We calculated the change in volume per atom and distance to the site's neighbours of 14 niobium-doped crystals with MACE-MPA-0+D3(BJ) in MACE 0.3.16. The table collects the results.

| crystal | crystal structure | defect | change in volume (%) | mean distance to neighbours (Å) |
|---|---|---|---|---|
| MoN2 | P6_3/mmc | Nb-doped, cell of 24 atoms | 1.300 | 2.173 |
| WMoTeSe3 | P3m1 | Nb-doped, cell of 24 atoms | 1.218 | 2.670 |
| WSe2 | P6_3/mmc | Nb-doped, cell of 24 atoms | 1.177 | 2.575 |
| Ta2VO6 | P4_2/mnm | Nb-doped, cell of 36 atoms | 0.572 | 2.118 |
| MgZnW2O8 | P2 | Nb-doped, cell of 24 atoms | 0.508 | 2.045 |
| WMoSe2S2 | P-6m2 | Nb-doped, cell of 24 atoms | 0.449 | 2.457 |
| WMo3S8 | P-6m2 | Nb-doped, cell of 48 atoms | 0.328 | 2.444 |
| W2Mo2Te3Se5 | P3m1 | Nb-doped, cell of 36 atoms | 0.320 | 2.671 |
| Mo4Se5S3 | P3m1 | Nb-doped, cell of 36 atoms | 0.311 | 2.517 |
| InSb | zinc blende | Nb-doped, cell of 32 atoms | -0.471 | 2.706 |
| BaSrZr2O6 | I-42m | Nb-doped, cell of 40 atoms | -0.845 | 2.038 |
| Cs2SnI5Br | I4mm | Nb-doped, cell of 36 atoms | -1.067 | 2.753 |
| Zr2TiSiO8 | I-4m2 | Nb-doped, cell of 36 atoms | -1.341 | 2.173 |
| HfSe2 | CdI2 type | Nb-doped, cell of 27 atoms | -1.349 | 2.628 |

For these crystals, distance to the site's neighbours and change in volume per atom are not clearly related. The distance to the site's neighbours is largest for Nb-doped Cs2SnI5Br (2.753 Å) and smallest for Nb-doped BaSrZr2O6 (2.038 Å).